Computed longitudinal speed of sound, effective hole mass, transverse speed of sound and shear modulus of selected crystals that contain rubidium

Here we collect calculated longitudinal speed of sound, effective hole mass, transverse speed of sound and shear modulus for 12 crystals that contain rubidium. The calculations used r2SCAN and were run in the unnamed plane-wave code.

| crystal | longitudinal speed of sound (km/s) | hole mass (mₑ) | transverse speed of sound (km/s) | shear modulus (GPa) |
|---|---|---|---|---|
| Rb5Ca2As3 (I4/mmm) | 3.4 | 0.641 | 1.958 | 13 |
| RbSr2AsBr2 (P-6m2) | 3.4 | 0.869 | 1.911 | 14 |
| CsRb3H4 (Pm-3m) | 2.8 | 0.863 | 1.673 | 8 |
| Rb3Cr2Cl9 (P6_3/mmc) | 2.9 | 4.941 | 1.586 | 7 |
| Cs3RbF4 (Pm-3m) | 3.1 | 1.883 | 1.585 | 11 |
| Rb3Mo2Cl9 (P6_3/mmc) | 2.7 | 3.425 | 1.526 | 8 |
| RbPb2AsBr2 (P-6m2) | 2.8 | 0.454 | 1.482 | 13 |
| Cs3RbH4 (Pm-3m) | 2.5 | 0.723 | 1.469 | 7 |
| Rb3W2Cl9 (P6_3/mmc) | 2.6 | 1.786 | 1.464 | 9 |
| CsRbPb2Cl6 (Pmn2_1) | 2.6 | 1.782 | 1.403 | 8 |
| RbPbI3 (cubic perovskite) | 2.4 | 0.153 | 1.288 | 7 |
| CsRbPb2I6 (Pmn2_1) | 2.0 | 0.922 | 1.110 | 6 |

Of all the crystals listed, Rb3Cr2Cl9 has the largest effective hole mass, at 4.941 mₑ. The smallest value belongs to RbPbI3, at 0.153 mₑ. Knowing the effective hole mass of a crystal in this table tells you little about its longitudinal speed of sound.

If we separate out the 4 crystals that contain chlorine, their mean effective hole mass comes to 2.983 mₑ, against 0.814 mₑ for the rest. For Rb3Cr2Cl9 4.941 mₑ, Rb3Mo2Cl9 3.425 mₑ, Rb3W2Cl9 1.786 mₑ, where one element moves down its group and the rest is unchanged, the effective hole mass decreases with each step.